**Table of densities of states at the Fermi level for crystals that contain platinum**

My calculations with r2SCAN in the unnamed plane-wave code gave the densities of states at the Fermi level of the 18 crystals that contain platinum shown in the table. For the geometry of each crystal I used structures relaxed earlier with PBE. The mean atomic mass in the table is not a result of my calculations. It follows directly from the formula of each crystal.

| crystal | DOS at the Fermi level (states/eV per atom) | mean atomic mass (u) |
|---|---|---|
| Ni5Pt (C2/m) | 0.83 | 81.4 |
| Ti3PtSi3Ge (Pm) | 0.57 | 61.9 |
| Cd4Pt3 (C2/m) | 0.39 | 147.8 |
| Al2GaNi2Pt (Cmmm) | 0.36 | 72.7 |
| PtSn (NiAs type) | 0.36 | 156.9 |
| Ni2PdPtSi4 (Pm) | 0.34 | 66.4 |
| LuZrAu3Pt (Cm) | 0.34 | 175.4 |
| Cu5Pt (C2/m) | 0.34 | 85.5 |
| Al2GaCo2Pt (Cmmm) | 0.30 | 72.8 |
| NiPtSiGe (Pm) | 0.29 | 88.6 |
| Al2GaPd2Pt (Cmmm) | 0.29 | 88.6 |
| Co3PtSi3Ge (Pm) | 0.28 | 66.1 |
| PdPtSiGe (Pm) | 0.25 | 100.6 |
| PtIr3Si3Ge (Pm) | 0.22 | 116.1 |
| Pt4SiGe3 (R3) | 0.21 | 128.3 |
| Al2GaPtRu2 (Cmmm) | 0.20 | 86.8 |
| CoPtSiGe (Pm) | 0.17 | 88.7 |
| PdPtIr2Si4 (Pm) | 0.13 | 99.8 |

The density of states at the Fermi level ranges from 0.13 states/eV per atom for PdPtIr2Si4 to 0.83 states/eV per atom for Ni5Pt. The mean atomic mass and the density of states at the Fermi level do not seem to be related in any clear way here. For the 4 crystals that contain nickel, I got a mean density of states at the Fermi level of 0.45 states/eV per atom, compared with 0.29 states/eV per atom for all other crystals in the table. Calculations like these do not show whether all of these crystals can actually be made, and some of them exist only on paper.